Crystals that contain samarium and their calculated formation energy, net spin moment per atom outside the frozen 4f shells and volume per atom

We calculated the formation energy, net spin moment per atom outside the frozen 4f shells and volume per atom of 11 crystals that contain samarium using PBE as implemented in VASP 6.6.1, and the results are collected in the following table.

<table>
<tr><th>crystal</th><th>formation energy (eV/atom)</th><th>net moment per atom, without frozen 4f (μB)</th><th>volume per atom (Å³)</th></tr>
<tr><td>SmMn2SiB (Cmcm)</td><td>−0.345</td><td>0.46</td><td>14.65</td></tr>
<tr><td>Sm12Mn6Hg (Im-3)</td><td>0.105</td><td>0.40</td><td>25.62</td></tr>
<tr><td>Sm2Zn9Co3 (Cmcm)</td><td>−0.171</td><td>0.12</td><td>16.10</td></tr>
<tr><td>SmCoPtGe2 (P4/nmm)</td><td>−0.731</td><td>0.08</td><td>17.90</td></tr>
<tr><td>Sm4V4Pd8C (P4/mmm)</td><td>−0.203</td><td>0.00</td><td>18.13</td></tr>
<tr><td>Sm3Ga2Co9Si4 (Cmmm)</td><td>−0.504</td><td>0.00</td><td>14.45</td></tr>
<tr><td>Sm3Ni4Ge4 (I-43m)</td><td>−0.634</td><td>0.00</td><td>18.15</td></tr>
<tr><td>Sm2Cr17C3 (R-3m)</td><td>0.042</td><td>0.00</td><td>12.71</td></tr>
<tr><td>Sm7V6Al7 (P-3m1)</td><td>−0.094</td><td>0.00</td><td>21.31</td></tr>
<tr><td>SmCr4Al8 (I4/mmm)</td><td>−0.203</td><td>0.00</td><td>15.69</td></tr>
<tr><td>SmZnGaCo2 (P4/nmm)</td><td>−0.261</td><td>0.00</td><td>16.53</td></tr>
</table>

Within this table, the formation energy and the volume per atom show no clear relation to each other.